This entry records the ionisation energy, band gap and electron affinity of 8 films that contain beryllium. The values came from r2SCAN calculations run in VASP. Geometry: relaxed with PBE prior to the calculations recorded here.

```
crystal,crystal structure,film,ionisation energy (eV),band gap (eV),electron affinity (eV)
MgBe2Pb2S5(100),C2/m,19.3 Å,5.6,0.720,4.836
LiBeP(100),P4/nmm,9.0 Å,4.6,1.665,2.947
BeTe(11-20),wurtzite,16.0 Å,5.5,2.583,2.889
BeSe(11-20),–,"11 Å, Se at the surface",6.4,3.598,2.753
Be3Se2S(11-20),–,"11 Å, S at the surface",6.3,3.605,2.695
Be3Se2O(11-20),–,"11 Å, O at the surface",5.4,3.759,1.620
MgBeO2(11-20),P3m1,9.1 Å,5.6,4.123,1.504
MgBe3O4(010),Cm,7.1 Å,6.1,4.605,1.495
```

The sequence by electron affinity was exactly opposite to the sequence by band gap in every place. For the 3 crystals that contain oxygen, the mean electron affinity came to 1.540 eV. For the remaining crystals it came to 3.224 eV. MgBe2Pb2S5(100) came out with the largest electron affinity (4.836 eV), while MgBe3O4(010) had the smallest electron affinity (1.495 eV).